**Computed lattice parameter a and maximum zone-centre phonon frequency without LO shift in crystals of the NiAs type**

This table holds the lattice parameter a and maximum zone-centre phonon frequency without LO shift of 15 crystals of the NiAs type. All values were computed in the unnamed code at the HSE06 level.

```
crystal   a (Å)  max. phonon at Γ, no LO shift (cm⁻¹)
NbN      2.9504                                693.14
TiSi     2.8574                                437.95
VS       3.1362                                406.99
NbS      3.2677                                397.02
TaS      3.2331                                393.35
TiS      3.2126                                354.78
TiGe     3.5852                                321.62
NiS      3.3889                                281.20
TiSn     3.9104                                268.95
NiSn     3.9250                                264.33
NbSe     3.3963                                244.22
CoSn     3.7664                                240.65
RhSn     3.8870                                213.35
NbTe     3.6307                                205.83
AuPb     4.5684                                142.36
```

The maximum zone-centre phonon frequency without LO shift ranges from 142.36 cm⁻¹ for AuPb up to 693.14 cm⁻¹ for NbN. The maximum zone-centre phonon frequency without LO shift and the lattice parameter a tend to run against each other. A higher maximum zone-centre phonon frequency without LO shift usually comes with a smaller lattice parameter a. This does not hold for NiSn against NbTe. With 264.33 cm⁻¹ its maximum zone-centre phonon frequency without LO shift is higher than the 205.83 cm⁻¹ of NbTe, but its lattice parameter a is larger: 3.9250 Å compared with 3.6307 Å. Down the group, the maximum zone-centre phonon frequency without LO shift drops step by step: VS 406.99 cm⁻¹, NbS 397.02 cm⁻¹, TaS 393.35 cm⁻¹.